Calculations with PET-OMat-S in UPET 0.3.1 gave the density and Debye temperature of 10 crystals that contain nitrogen, which are listed here.

```
crystal           density (g/cm³)  elastic Debye temperature (K)
ScZrHf2N (Cmcm)             8.983                          327.3
ScGa3In2N6 (Cm)             5.766                          472.7
AlGa3P3N (Pmm2)             3.959                          478.1
YScIn2N4 (P4mm)             6.620                          545.8
ZrNb4N5 (C2/m)              7.824                          546.7
HfTiNbN3 (Imm2)             9.212                          551.2
TiNb2N3 (P2/m)              7.200                          554.4
Ta3Nb3PN5 (C2)             10.719                          573.1
ScAl3GaInN6 (Cm)            4.461                          615.2
ZrTi5N6 (C2/m)              5.687                          775.7
```

At 775.7 K, the Debye temperature of ZrTi5N6 is the highest in the set. That of ScZrHf2N, 327.3 K, is the lowest. Sorting by the Debye temperature does not bring the density into any recognizable order. Crystals that contain titanium, 3 in number, average a Debye temperature of 627.1 K. The rest average 508.4 K.